## Crystals of space group P3m1 that contain nitrogen: density and volume per atom

I calculated the density and volume per atom of 6 crystals of space group P3m1 that contain nitrogen with PET-MAD-S 1.6, running UPET 0.3.1, and set out the values in the table below. I have included the mean atomic mass for reference. It is taken from the formula, not computed.

```
crystal   mean atomic mass (u)  density (g/cm³)  volume per atom (Å³)
BeSiN2                    16.3             3.23                 8.376
AlGa3PN3                  38.6             4.88                13.149
GaSbN2                    54.9             5.53                16.467
Ga3AsN2                   52.0             5.92                14.584
AlIn3N4                   53.4             6.24                14.225
Nb2W2CN3                  75.9            11.87                10.628
```

The density ranges from 3.23 g/cm³ for BeSiN2 to 11.87 g/cm³ for Nb2W2CN3. On the whole, crystals with a higher density also have a higher mean atomic mass, although the rule is not without exceptions. I note an exception in Ga3AsN2 and GaSbN2. Although Ga3AsN2 has a higher density (5.92 g/cm³) than GaSbN2 (5.53 g/cm³), its mean atomic mass of 52.0 u is lower than the 54.9 u found for GaSbN2. The lower density of GaSbN2 compared with Ga3AsN2 comes entirely from the space its atoms occupy. Its volume per atom is 16.467 Å³, whereas that of Ga3AsN2 is 14.584 Å³, and this outweighs the heavier atoms of GaSbN2.